### Crystals of space group P6/mmm: volume per atom and minimum optical phonon frequency

Given: the volume per atom and minimum optical phonon frequency of 13 crystals of space group P6/mmm, as calculated with r2SCAN in the unnamed plane-wave code.

```
crystal   volume per atom (Å³)  min. optical phonon at Γ (cm⁻¹)
TiB2                      8.51                              519
MgB2                      9.55                              343
ScB2                     10.05                              419
ThCo2H2                  11.08                              127
ThNi2H2                  11.30                              117
WO3                      14.93                             −311
LaAg3B2                  16.05                               86
LaRh3Si2                 16.60                               62
ThIr5                    17.61                               10
ThGa2                    22.19                               30
Zr                       23.14                               88
WS3                      27.60                             −137
WSe3                     32.17                              −96
```

At 519 cm⁻¹, the minimum optical phonon frequency of TiB2 is the highest. At −311 cm⁻¹, that of WO3 is the lowest. As a tendency, the minimum optical phonon frequency is lower where the volume per atom is larger. The tendency does not hold for Zr against WO3. With a volume per atom of 23.14 Å³ against 14.93 Å³, Zr still has a minimum optical phonon frequency of 88 cm⁻¹, which is higher than the −311 cm⁻¹ of WO3. Averaged over the 3 crystals that contain tungsten, the minimum optical phonon frequency is −181 cm⁻¹, against 180 cm⁻¹ for the others. The table lists imaginary phonon frequencies as negative numbers. A structure with an imaginary frequency is not stable in this form.